## Calculated Poisson's ratio, Young's modulus and elastic constant C12 of crystals that contain oxygen

The values in this table are calculated Poisson's ratio, Young's modulus and elastic constant C12 for 10 crystals that contain oxygen, obtained with SevenNet-0 as implemented in SevenNet 0.13.0.

```
crystal      structure  Poisson's ratio  Young's modulus (GPa)  C12 (GPa)
BaHfO2             R3m             0.38                     58       98.5
ScAlCd4O7     P6_3/mmc             0.40                     70       94.2
ScRuBi2O6           R3             0.32                     94       91.9
ZnO        zinc blende             0.37                     98      118.7
LaSc2TiO6        P-3m1             0.38                    102      135.5
Ti2ZnNiO6           R3             0.35                    142      139.9
Li3AsO4         I4/mmm             0.18                    174       53.3
ZrHfGe2O8        I-4m2             0.32                    210       82.7
YTaSi2O8           I-4             0.31                    218      156.0
LaTiAl2O6       P4/mmm             0.32                    237      176.1
```

A higher Poisson's ratio is, as a rule, accompanied by a lower Young's modulus. The tendency does not hold for LaTiAl2O6 and Li3AsO4. Although the Poisson's ratio of LaTiAl2O6, 0.32, is higher than that of Li3AsO4, 0.18, its Young's modulus of 237 GPa is higher than the 174 GPa of Li3AsO4. The highest Poisson's ratio in the table belongs to ScAlCd4O7, at 0.40, and the lowest to Li3AsO4, at 0.18.

Whether each of these crystals can be made is not shown by such calculations. Some exist only on paper.